**C-axis Drude plasma energy and electron–phonon coupling constant of crystals of two elements**

The table lists the c-axis Drude plasma energy and electron–phonon coupling constant of 9 crystals of two elements, calculated with PBEsol in the unnamed code.

| crystal | structure | c-axis Drude plasma energy (eV) | electron–phonon coupling λ |
|---|---|---|---|
| NbNi3 | I4/mmm | 3.435 | 0.168 |
| AuPt2 | I4/mmm | 5.776 | 0.345 |
| PdSn | NiAs type | 5.841 | 0.456 |
| Ta2W | P-3m1 | 7.195 | 0.557 |
| LaSi2 | I4_1/amd | 5.287 | 0.544 |
| Hf2Si | I4/mcm | 4.854 | 0.248 |
| TaV | P4/mmm | 5.869 | 1.232 |
| RhIr | R-3m | 9.577 | 0.401 |
| TiAs | NiAs type | 4.161 | 0.353 |

Electron–phonon coupling constant and c-axis Drude plasma energy mostly rise together: a larger electron–phonon coupling constant usually means a higher c-axis Drude plasma energy. LaSi2 and RhIr go against this. LaSi2 has the larger electron–phonon coupling constant (0.544 against 0.401), yet its c-axis Drude plasma energy is lower: 5.287 eV against 9.577 eV. Of all entries, TaV has the largest electron–phonon coupling constant and NbNi3 the smallest: 1.232 and 0.168.